Listed below are the mean nearest-neighbour distance, formation energy and density of 10 crystals of four elements. All values were obtained from rev-vdW-DF2 calculations in Quantum ESPRESSO 7.5.

| crystal | structure | mean nearest-neighbour distance (Å) | formation energy (eV/atom) | density (g/cm³) |
|---|---|---|---|---|
| Nb2ReWS8 | Pmm2 | 2.419 | −1.062 | 6.1 |
| ReWMo2S8 | Pmm2 | 2.402 | −0.873 | 6.3 |
| ReW2MoS8 | Pmm2 | 2.405 | −0.854 | 7.0 |
| Mo4TeSe5S2 | P3m1 | 2.525 | −0.686 | 6.6 |
| CdSnP2S6 | R-3 | 2.204 | −0.453 | 3.5 |
| SnBiSbS4 | R3m | 2.787 | −0.449 | 5.5 |
| ZnPbSeS | Amm2 | 2.629 | −0.381 | 6.8 |
| InSnBiTe4 | R3m | 3.059 | −0.260 | 6.9 |
| PdPtTeS | R3m | 2.490 | −0.255 | 9.5 |
| GeBiSbTe4 | C2/m | 2.988 | −0.147 | 6.8 |

GeBiSbTe4 has the highest formation energy of all entries, −0.147 eV/atom, while Nb2ReWS8 has the lowest formation energy, −1.062 eV/atom. For most pairs of crystals in the table, the one with the higher formation energy also has the larger mean nearest-neighbour distance. An exception is CdSnP2S6: its formation energy is higher than that of Nb2ReWS8 (−0.453 eV/atom against −1.062 eV/atom), yet its mean nearest-neighbour distance is smaller (2.204 Å against 2.419 Å). A mean formation energy of −0.930 eV/atom is found for the 3 crystals that contain rhenium, and one of −0.376 eV/atom for the rest.